## Crystals of three elements, calculated elastic constant C11 and elastic constant C33

The table below lists the elastic constant C11 and elastic constant C33 of 10 crystals of three elements, calculated with PET-OMat-S in UPET.

```
crystal,C11 (GPa),C33 (GPa)
HgZnTe2 (P-4m2),63.7,50.20
LaMg2Ge2 (P-3m1),86.3,62.79
MgCuTe2 (P3m1),48.4,64.01
InCuSn (P3m1),51.9,85.16
LaNi3Pb2 (P6/mmm),117.4,173.05
Mn3Co3Pt2 (P4mm),205.7,213.67
GaIn2N3 (I4/mmm),323.3,238.25
Ni2PdPt (I-4m2),239.7,270.72
Al2GaN3 (I-4m2),372.0,275.59
HfVN2 (P-6),397.3,540.90
```

- There was a general trend in the table for the elastic constant C33 to be higher when the elastic constant C11 was higher.
- An exception to this was found in HgZnTe2 compared with MgCuTe2: 63.7 GPa against 48.4 GPa for the elastic constant C11, which is higher for HgZnTe2, but 50.20 GPa against 64.01 GPa for the elastic constant C33, which is lower for HgZnTe2.
- Likewise, LaMg2Ge2 had a higher elastic constant C11 than InCuSn, 86.3 GPa as opposed to 51.9 GPa, while the elastic constant C33 of LaMg2Ge2 was lower than that of InCuSn, 62.79 GPa as opposed to 85.16 GPa.